### Crystals of space group R3m that contain phosphorus: densities

For 13 crystals of space group R3m that contain phosphorus, the densities were calculated with MACE-MPA-0 using MACE and are given below. The column of mean atomic mass is taken from the formulae and does not depend on the calculations.

```json
[
  {"crystal": "B4As2PN", "density (g/cm³)": 4.290, "mean atomic mass (u)": 29.8},
  {"crystal": "Na4ZnAsP", "density (g/cm³)": 2.404, "mean atomic mass (u)": 37.6},
  {"crystal": "Al3GaAsP3", "density (g/cm³)": 3.096, "mean atomic mass (u)": 39.8},
  {"crystal": "Al5B2As5P2", "density (g/cm³)": 3.529, "mean atomic mass (u)": 42.4},
  {"crystal": "Al2GaInP4", "density (g/cm³)": 3.394, "mean atomic mass (u)": 45.3},
  {"crystal": "Al3Ga2As2P3", "density (g/cm³)": 3.521, "mean atomic mass (u)": 46.3},
  {"crystal": "AlInAsP", "density (g/cm³)": 4.156, "mean atomic mass (u)": 61.9},
  {"crystal": "Ga2In2AsP3", "density (g/cm³)": 4.556, "mean atomic mass (u)": 67.1},
  {"crystal": "TaNb3P3C", "density (g/cm³)": 7.846, "mean atomic mass (u)": 70.6},
  {"crystal": "AlIn6As3P4", "density (g/cm³)": 4.691, "mean atomic mass (u)": 76.0},
  {"crystal": "SrZrPI", "density (g/cm³)": 5.141, "mean atomic mass (u)": 84.2},
  {"crystal": "In5Sb2AsP2", "density (g/cm³)": 5.130, "mean atomic mass (u)": 95.4},
  {"crystal": "Ga2In3Sb4P", "density (g/cm³)": 5.286, "mean atomic mass (u)": 100.2}
]
```

The highest density in the table is found for TaNb3P3C (7.846 g/cm³), the lowest for Na4ZnAsP (2.404 g/cm³). A higher mean atomic mass is in general accompanied by a higher density. The tendency is not followed by Al2GaInP4 and B4As2PN. Although the mean atomic mass of Al2GaInP4 is higher (45.3 u against 29.8 u), its density is lower than that of B4As2PN (3.394 g/cm³ against 4.290 g/cm³). Because density is determined by mean atomic mass and volume per atom, the heavier atoms of Al2GaInP4 are outweighed by its larger volume per atom: 22.16 Å³, compared with 11.52 Å³ for B4As2PN. Al2GaInP4 is therefore less dense than B4As2PN. Crystals that contain arsenic, 9 in number, average 3.930 g/cm³ in density, while the remaining crystals average 5.417 g/cm³.